## Calculated density of states near the Fermi level and maximum atomic spin moment for crystals of space group Cm

The table lists density of states near the Fermi level and maximum atomic spin moment for 8 crystals of space group Cm. All values were calculated with PBEsol in FLEUR.

```
crystal    DOS within 0.2 eV of the Fermi level (states/eV per atom)  max. spin moment of an atom (μB)
Co4Ni2Ru                                                        1.31                               1.6
Co3Rh2Ir                                                        1.34                               1.7
Co2NiCu                                                         1.08                               1.7
Co2CuPt                                                         1.12                               1.8
FeCo5                                                           0.93                               2.4
Fe3CoNi3                                                        1.00                               2.6
MnCoPt2B2                                                       0.73                               2.7
Fe3CoPt3                                                        0.97                               2.8
```

Crystals with a higher density of states near the Fermi level tend to have a smaller maximum atomic spin moment. Co3Rh2Ir breaks the tendency. With 1.34 states/eV per atom, its density of states near the Fermi level is higher than the 1.31 states/eV per atom of Co4Ni2Ru. Its maximum atomic spin moment of 1.7 μB is larger than the 1.6 μB of Co4Ni2Ru. The largest maximum atomic spin moment belongs to Fe3CoPt3 (2.8 μB), and the smallest maximum atomic spin moment to Co4Ni2Ru (1.6 μB). Of the crystals, 3 contain iron. Their mean maximum atomic spin moment is 2.6 μB, against 1.9 μB for the others.